This page collects formation energy and density of states near the Fermi level for 19 crystals that contain aluminium. All values come from r2SCAN calculations in GPAW 26.7.0.

```
crystal,structure,formation energy (eV/atom),DOS within 0.2 eV of the Fermi level (states/eV per atom)
AlB3AsN3,Cm,-0.57,0.1
Al3SbPN,Cm,-0.57,0.1
Al5Cu4Ag,C2/m,-0.19,0.2
Al3CoNiPt,Amm2,-0.74,0.2
AlIr,CsCl type,-1.02,0.3
AlCu3,Pmmn,-0.20,0.3
Al4CuPt,Cmmm,-0.36,0.3
Al5Cd3,P2/m,0.18,0.3
LiAl2,fluorite,0.23,0.3
Al2GaAuSb4,Cm,-0.12,0.4
MgAlPt2,P2_1,-0.93,0.4
Al2PtRh,P4/mmm,-1.05,0.4
MnAl2,P4/mmm,-0.17,0.4
Al3Ge,P6_3/mmc,0.18,0.4
AlCu2Ir,R3m,-0.25,0.4
TaAlCu2,P4/mmm,-0.12,0.4
NbAlRhRu,P4mm,-0.68,0.6
TiAl2,Pmmn,-0.21,0.6
AlPd3,Cu3Au type,-0.60,0.7
```

We find no clear link between density of states near the Fermi level and formation energy in these data. At the top of the range for formation energy stands LiAl2 with 0.23 eV/atom. At the bottom stands Al2PtRh with -1.05 eV/atom. Averaging the formation energy gives -0.77 eV/atom over the 4 crystals that contain platinum and -0.27 eV/atom over the others.